A table of point defects in crystals that contain niobium with their maximum gap near the Fermi level and outward shift of the neighbours

The table below lists the maximum gap near the Fermi level and outward shift of the neighbours of 10 point defects in crystals that contain niobium, as calculated with PBEsol in GPAW.

<table>
<tr><th>crystal</th><th>crystal structure</th><th>defect</th><th>max. gap near the Fermi level (eV)</th><th>mean outward shift of neighbours (Å)</th></tr>
<tr><td>RbNbSe3</td><td>Amm2</td><td>Nb vacancy, cell of 29 atoms</td><td>0.38</td><td>−0.35</td></tr>
<tr><td>Li3NbTe2S2</td><td>Cmm2</td><td>S-on-Te antisite, cell of 32 atoms</td><td>1.19</td><td>−0.29</td></tr>
<tr><td>TaNb2VO10</td><td>P-4</td><td>V-on-Nb antisite, cell of 28 atoms</td><td>1.57</td><td>−0.09</td></tr>
<tr><td>Nb4Co4Sn3Pb</td><td>P-43m</td><td>Nb vacancy (site 1 of 2), cell of 23 atoms</td><td>0.53</td><td>0.02</td></tr>
<tr><td>YNbO4</td><td>P2_1</td><td>O vacancy (site 1 of 4), cell of 23 atoms</td><td>2.59</td><td>0.03</td></tr>
<tr><td>NbAlO4</td><td>I-4m2</td><td>Nb-on-Al antisite, cell of 30 atoms</td><td>2.36</td><td>0.03</td></tr>
<tr><td>TaNbO5</td><td>Pmc2_1</td><td>Ta vacancy, cell of 27 atoms</td><td>1.93</td><td>0.10</td></tr>
<tr><td>NbInSi2O8</td><td>I-4m2</td><td>Nb-on-Si antisite (site 1 of 2), cell of 36 atoms</td><td>3.04</td><td>0.15</td></tr>
<tr><td>NbFeSb</td><td>half-Heusler</td><td>Sb-on-Fe antisite, cell of 24 atoms</td><td>0.43</td><td>0.19</td></tr>
<tr><td>HfNbS4</td><td>–</td><td>S vacancy (next to 2 Hf and 1 Nb), sheet, cell of 35 atoms</td><td>0.42</td><td>0.39</td></tr>
</table>

No consistent connection between the outward shift of the neighbours and the maximum gap near the Fermi level can be discerned in these data. The outward shift of the neighbours is largest for the S vacancy in HfNbS4, which reaches 0.39 Å, and smallest for the Nb vacancy in RbNbSe3, which has −0.35 Å.